The table lists gap between filled and empty levels and maximum atomic spin moment for 6 tungsten-doped crystals, all calculated with r2SCAN in VASP. The crystal structures had been relaxed with PBEsol beforehand.

| crystal | crystal structure | defect | gap between filled and empty levels (eV) | max. spin moment of an atom (μB) |
|---|---|---|---|---|
| CaV2O6 | C2/m | W-doped, cell of 27 atoms | 0.030 | 0.3 |
| Li2NbAsO6 | R3 | W-doped, cell of 40 atoms | 0.211 | 0.6 |
| TaAlO4 | Cmmm | W-doped, cell of 24 atoms | 0.657 | 0.7 |
| YNbO4 | P2/c | W-doped, cell of 24 atoms | 0.486 | 0.7 |
| LaYTa2O8 | P2 | W-doped, cell of 24 atoms | 0.533 | 0.8 |
| RbVF3 | cubic perovskite | W-doped, cell of 40 atoms | 0.000 | 2.7 |

In this set, maximum atomic spin moment and gap between filled and empty levels appeared unrelated. The largest gap between filled and empty levels was found for W-doped TaAlO4, at 0.657 eV. The smallest gap between filled and empty levels was that of W-doped RbVF3, at 0.000 eV.